Calculations with r2SCAN in the unnamed plane-wave code supplied the substitution energy, distance to the site's neighbours, density of states near the Fermi level and change in volume per atom for the 11 phosphorus-doped crystals listed here.

```json
[
  {"crystal": "Si3GeC2", "crystal structure": "Cmc2_1", "defect": "P-doped, cell of 24 atoms", "substitution energy (eV)": -0.476, "mean distance to neighbours (Å)": 2.270, "DOS within 0.4 eV of the Fermi level (states/eV per atom)": 0.17, "change in volume (%)": -1.527},
  {"crystal": "Hf5Te4", "crystal structure": "I4/m", "defect": "P-doped, cell of 27 atoms", "substitution energy (eV)": -0.528, "mean distance to neighbours (Å)": 2.684, "DOS within 0.4 eV of the Fermi level (states/eV per atom)": 0.58, "change in volume (%)": -1.135},
  {"crystal": "MoSi3C4", "crystal structure": "Cm", "defect": "P-doped, cell of 32 atoms", "substitution energy (eV)": 1.155, "mean distance to neighbours (Å)": 1.862, "DOS within 0.4 eV of the Fermi level (states/eV per atom)": 0.20, "change in volume (%)": -0.431},
  {"crystal": "Nb3S4", "crystal structure": "P6_3/m", "defect": "P-doped, cell of 28 atoms", "substitution energy (eV)": 0.647, "mean distance to neighbours (Å)": 2.544, "DOS within 0.4 eV of the Fermi level (states/eV per atom)": 0.39, "change in volume (%)": 0.042},
  {"crystal": "GeSn7", "crystal structure": "P-43m", "defect": "P-doped, cell of 32 atoms", "substitution energy (eV)": 0.484, "mean distance to neighbours (Å)": 2.677, "DOS within 0.4 eV of the Fermi level (states/eV per atom)": 0.12, "change in volume (%)": 0.201},
  {"crystal": "TiB", "crystal structure": "Pnma", "defect": "P-doped, cell of 32 atoms", "substitution energy (eV)": -0.633, "mean distance to neighbours (Å)": 1.996, "DOS within 0.4 eV of the Fermi level (states/eV per atom)": 0.46, "change in volume (%)": 1.605},
  {"crystal": "Zr2Ta5C7", "crystal structure": "R-3m", "defect": "P-doped, cell of 42 atoms", "substitution energy (eV)": 1.550, "mean distance to neighbours (Å)": 2.467, "DOS within 0.4 eV of the Fermi level (states/eV per atom)": 0.28, "change in volume (%)": 2.317},
  {"crystal": "YB4", "crystal structure": "P4/mbm", "defect": "P-doped, cell of 40 atoms", "substitution energy (eV)": 3.585, "mean distance to neighbours (Å)": 1.893, "DOS within 0.4 eV of the Fermi level (states/eV per atom)": 0.12, "change in volume (%)": 2.490},
  {"crystal": "Ta3CN2", "crystal structure": "Cm", "defect": "P-doped, cell of 36 atoms", "substitution energy (eV)": 2.816, "mean distance to neighbours (Å)": 2.369, "DOS within 0.4 eV of the Fermi level (states/eV per atom)": 0.42, "change in volume (%)": 2.763},
  {"crystal": "HfTa2C3", "crystal structure": "Immm", "defect": "P-doped, cell of 30 atoms", "substitution energy (eV)": 1.870, "mean distance to neighbours (Å)": 2.424, "DOS within 0.4 eV of the Fermi level (states/eV per atom)": 0.27, "change in volume (%)": 2.983},
  {"crystal": "Ti3AlC", "crystal structure": "Pm-3m", "defect": "P-doped, cell of 35 atoms", "substitution energy (eV)": 1.711, "mean distance to neighbours (Å)": 2.265, "DOS within 0.4 eV of the Fermi level (states/eV per atom)": 0.70, "change in volume (%)": 3.444}
]
```

There is a general tendency for the substitution energy to be higher where the change in volume per atom is larger. One departure from the rule concerns P-doped TiB and P-doped MoSi3C4. Although P-doped TiB has the larger change in volume per atom (1.605 %, compared with −0.431 %), its substitution energy of −0.633 eV is lower than the 1.155 eV of P-doped MoSi3C4. Those 3 crystals that contain tantalum average 2.079 eV in substitution energy, while the remaining ones average 0.743 eV. The spread in substitution energy is bounded by P-doped TiB, at −0.633 eV, and P-doped YB4, at 3.585 eV. Only neutral defects are treated, and the energies assume that atoms are exchanged with the pure elements.